Calculated minimum direct gaps of crystals that contain selenium

11 crystals that contain selenium listed. Their minimum direct gaps were calculated with HISS+SOC, run in the unnamed plane-wave code. Crystal structures: relaxed with HSE06 first. The values here were calculated on those. The mean atomic mass column comes from the formula, not from the calculations.

| crystal | mean atomic mass (u) | minimum direct gap (eV) |
|---|---|---|
| Zn4CdTeSe4 (R3m) | 82 | 0.643 |
| Ag2SnTe2Se (Cmc2_1) | 111 | 0.729 |
| GaCdSbSe (R3m) | 96 | 0.977 |
| SrAgBiSe3 (P2_1/m) | 107 | 1.127 |
| Ag2HgGeSe2S2 (Fmm2) | 89 | 1.193 |
| Ag2SnSeS2 (Cmc2_1) | 80 | 1.572 |
| MgAg2GeSe2S2 (Fmm2) | 67 | 1.842 |
| ScInSe2 (R3m) | 79 | 2.200 |
| Bi2SeO6 (Ccce) | 66 | 3.573 |
| Mg2ZnSe2S (Cmc2_1) | 51 | 3.894 |
| MgSe (zinc blende) | 52 | 3.931 |

Minimum direct gap runs from 0.643 eV for Zn4CdTeSe4 up to 3.931 eV for MgSe. Most crystals here follow one pattern. The higher the mean atomic mass, the smaller the minimum direct gap. A few break it. SrAgBiSe3 and Zn4CdTeSe4 go against this. Mean atomic mass: 107 u for SrAgBiSe3, 82 u for Zn4CdTeSe4. Minimum direct gap: 1.127 eV for SrAgBiSe3, 0.643 eV for Zn4CdTeSe4. So SrAgBiSe3 has the higher mean atomic mass but the larger minimum direct gap. 3 crystals contain magnesium. Their mean minimum direct gap is 3.222 eV. The others average 1.502 eV.

A calculation like this does not prove a crystal can be made. Some entries here are paper crystals only.